For 10 crystals of three elements, the density, minimum optical phonon frequency and maximum zone-centre phonon frequency without LO shift were calculated with PET-OMAD-S using UPET 0.3.1, and the results are collected in the table below. The mean atomic mass is not a calculated result but follows directly from the chemical formula.

| crystal | structure | mean atomic mass (u) | density (g/cm³) | min. optical phonon at Γ (cm⁻¹) | max. phonon at Γ, no LO shift (cm⁻¹) |
|---|---|---|---|---|---|
| Ta6SnPb | Pm-3 | 176 | 15.941 | 66 | 205.45 |
| AlGa3Sb4 | P3m1 | 90 | 5.238 | 35 | 313.01 |
| ScNbSe3 | R-3 | 75 | 5.766 | -49 | 296.92 |
| AlWN | P4/nmm | 75 | 10.288 | 86 | 693.89 |
| Ti4SiC | Imma | 39 | 4.236 | -44 | 605.91 |
| TiWO5 | Pmm2 | 45 | 5.680 | -62 | 952.92 |
| TaNb3C4 | P-6m2 | 63 | 8.149 | 125 | 659.65 |
| Cu2AuCl3 | P-3m1 | 72 | 7.063 | -64 | 211.49 |
| Li3MgIn4 | P-4m2 | 63 | 5.014 | -67 | 315.66 |
| Ca2HN | P-3m1 | 24 | 2.514 | 180 | 742.51 |

On balance, a higher maximum zone-centre phonon frequency without LO shift goes with a lower mean atomic mass in this set. One departure from the trend involves AlWN and Li3MgIn4. The maximum zone-centre phonon frequency without LO shift is 693.89 cm⁻¹ for AlWN and 315.66 cm⁻¹ for Li3MgIn4, whereas the mean atomic mass is 75 u and 63 u respectively, so the mean atomic mass of AlWN is higher despite its higher maximum zone-centre phonon frequency without LO shift. The highest maximum zone-centre phonon frequency without LO shift in the table belongs to TiWO5 (952.92 cm⁻¹). The lowest maximum zone-centre phonon frequency without LO shift belongs to Ta6SnPb (205.45 cm⁻¹). Where the table shows a negative frequency, the mode is in fact imaginary. This means the structure in question is not stable in its present form.